### Formation energy and density of crystals of space group Cm

The following table contains calculated values of the formation energy and density for 11 crystals of space group Cm. The calculations were carried out in SevenNet with SevenNet-0. The values of the mean atomic mass follow directly from the chemical formula and are not calculated results.

```
crystal	mean atomic mass (u)	formation energy (eV/atom)	density (g/cm³)
Si3GeC	33.8	0.26	3.4
Ge2Sb2Te3Se2	103.3	-0.15	5.5
AlGa3As2N2	51.8	-0.16	4.9
Al4Sb3As	68.5	-0.25	4.0
Sn4Te3SeS4	88.7	-0.27	5.2
AlGaInAs3	72.7	-0.36	4.7
Zn5HgTe6	107.8	-0.44	5.8
MgPb4Te2Se3	134.5	-0.60	7.3
ZnGeO3	37.2	-1.45	5.4
AlGa2InO6	37.7	-2.07	5.5
Mg3In2SiO8	32.8	-2.30	4.6
```

The density ranges from 3.4 g/cm³ for Si3GeC to 7.3 g/cm³ for MgPb4Te2Se3. As a rule, the crystals with the higher density are also those with the higher mean atomic mass. ZnGeO3 and Al4Sb3As run against this tendency. Although ZnGeO3 has the higher density (5.4 g/cm³, compared with 4.0 g/cm³ for Al4Sb3As), its mean atomic mass of 37.2 u is lower than the 68.5 u of Al4Sb3As. Of the two crystals, Al4Sb3As has the heavier atoms and is nevertheless the less dense. The cause is the volume per atom, 28.33 Å³ for Al4Sb3As and 11.48 Å³ for ZnGeO3, which enters the density directly as the denominator of mass over volume per atom. A further exception is given by AlGa2InO6 and AlGaInAs3. The higher density is found for AlGa2InO6 (5.5 g/cm³ against 4.7 g/cm³), yet its mean atomic mass (37.7 u) is lower than that of AlGaInAs3 (72.7 u). AlGaInAs3 is the less dense of the two although its atoms are heavier. This is explained by the larger volume per atom of AlGaInAs3, 25.53 Å³ against 11.47 Å³ for AlGa2InO6. Since density is the mean atomic mass divided by the volume per atom, the larger volume outweighs the larger mass. Ge2Sb2Te3Se2 (density 5.5 g/cm³, mean atomic mass 103.3 u) and ZnGeO3 (density 5.4 g/cm³, mean atomic mass 37.2 u) agree closely in the first property but not in the second.